On the formation energy, effective hole mass and minimum direct gap of crystals that contain aluminium

The table below collects the formation energy, effective hole mass and minimum direct gap of 10 crystals that contain aluminium, all of them calculated with r2SCAN in the unnamed code.

| crystal | structure | formation energy (eV/atom) | hole mass (mₑ) | minimum direct gap (eV) |
|---|---|---|---|---|
| Al5As2P2N | R3m | −0.62 | 0.335 | 0.4 |
| AlIn7N8 | Cm | −0.26 | 0.207 | 0.5 |
| VAlO4 | Cmmm | −2.76 | 1.708 | 0.5 |
| Y2Sc5AlN8 | P4/mmm | −1.91 | 0.368 | 0.5 |
| Ti2AlNi2P | R3m | −0.75 | 0.818 | 0.5 |
| AlB2SbP2 | P3m1 | −0.07 | 0.277 | 0.8 |
| AlGa2SbAs2 | Imm2 | −0.38 | 0.139 | 0.9 |
| YAl4N5 | I4/mmm | −1.26 | 0.325 | 1.2 |
| AlGaIn2S6 | Cm | −0.86 | 1.182 | 1.9 |
| Mg2AlAgSe4 | I-42m | −1.11 | 1.620 | 2.5 |

- Of the crystals listed, AlB2SbP2 has the highest formation energy, −0.07 eV/atom, and VAlO4 the lowest, at −2.76 eV/atom.
- A tendency can be seen between the two properties, in that a higher formation energy usually comes with a smaller effective hole mass.
- Compare Ti2AlNi2P and YAl4N5. Although the formation energy of Ti2AlNi2P is higher (−0.75 eV/atom against −1.26 eV/atom), its effective hole mass (0.818 mₑ) is larger than the 0.325 mₑ of YAl4N5.
- Averaged over the 3 crystals that contain phosphorus, the formation energy comes to −0.48 eV/atom, compared with −1.22 eV/atom for the remainder.